## Comparing formation energy, density and volume per atom among crystals that contain tellurium

The following table gives calculated values for the formation energy, density and volume per atom of 14 crystals that contain tellurium. The calculations were carried out in UPET with PET-OMat-S.

| crystal | structure | formation energy (eV/atom) | density (g/cm³) | volume per atom (Å³) |
|---|---|---|---|---|
| CaY2Te4 | P2/m | -1.50 | 4.929 | 35.050 |
| ScTe | P6_3/mmc | -1.15 | 5.588 | 25.637 |
| LuTe | zinc blende | -0.68 | 6.509 | 38.596 |
| MgCdTe2 | R3m | -0.67 | 4.592 | 35.429 |
| MgMnTeSe | Pmm2 | -0.65 | 4.019 | 29.519 |
| LiInTe2 | P3m1 | -0.52 | 5.101 | 30.678 |
| Cd3HgTe3Se | R3m | -0.41 | 5.953 | 34.853 |
| Fe4TeS7 | R3 | -0.40 | 5.664 | 14.057 |
| Sn2Pb3Te4Se | R3m | -0.39 | 7.222 | 33.304 |
| Cd2HgTe3 | P3m1 | -0.36 | 6.115 | 36.580 |
| CdSnTe2 | R-3m | -0.30 | 6.568 | 30.738 |
| GeSn4PbTe6 | C2/m | -0.27 | 6.502 | 32.356 |
| CoCuTe4 | P2_1/c | -0.11 | 7.719 | 22.692 |
| GeTe | P4/nmm | -0.08 | 6.156 | 27.005 |

Among these crystals, the density is highest for CoCuTe4 and lowest for MgMnTeSe, with values of 7.719 g/cm³ and 4.019 g/cm³ respectively. There is a general tendency for the density to be higher where the formation energy is higher.

Not every crystal fits this picture. For Fe4TeS7 the formation energy is -0.40 eV/atom, which is higher than the -0.68 eV/atom of LuTe, but for LuTe the density is 6.509 g/cm³, and that of Fe4TeS7, 5.664 g/cm³, is lower. It is useful to divide the table into two groups. For the 3 crystals that contain tin, the mean density is 6.764 g/cm³. For the other crystals it is 5.668 g/cm³. A similar formation energy does not imply a similar density, as LuTe (-0.68 eV/atom, 6.509 g/cm³) and MgCdTe2 (-0.67 eV/atom, 4.592 g/cm³) show.